# The lattice parameter a, elastic constant C11 and elastic constant C33 of crystals of space group R-3 that contain sulfur

Each of the 7 crystals of space group R-3 that contain sulfur in the table has its lattice parameter a, elastic constant C11 and elastic constant C33 from a calculation with PET-OMat-S+D3(BJ), run in UPET 0.3.1.

\begin{tabular}{lrrr}
\hline
crystal & a (Å) & C11 (GPa) & C33 (GPa) \\
\hline
ZnSnS3 & 6.38 & 133.7 & 37 \\
HfSn2S6 & 6.34 & 122.5 & 43 \\
HgSnS3 & 6.58 & 113.1 & 46 \\
LaScB2S6 & 6.10 & 111.3 & 70 \\
LuScB2S6 & 5.99 & 136.2 & 79 \\
YScB2S6 & 6.02 & 131.3 & 81 \\
ScInB2S6 & 5.96 & 141.8 & 86 \\
\hline
\end{tabular}

Crystals with a higher elastic constant C33 mostly have a smaller lattice parameter a. The tendency does not hold for HgSnS3 and ZnSnS3. The elastic constant C33 of HgSnS3 is higher (46 GPa against 37 GPa), but its lattice parameter a is larger (6.58 Å against 6.38 Å). These results say nothing about whether each crystal can be made, and some of the crystals exist only on paper.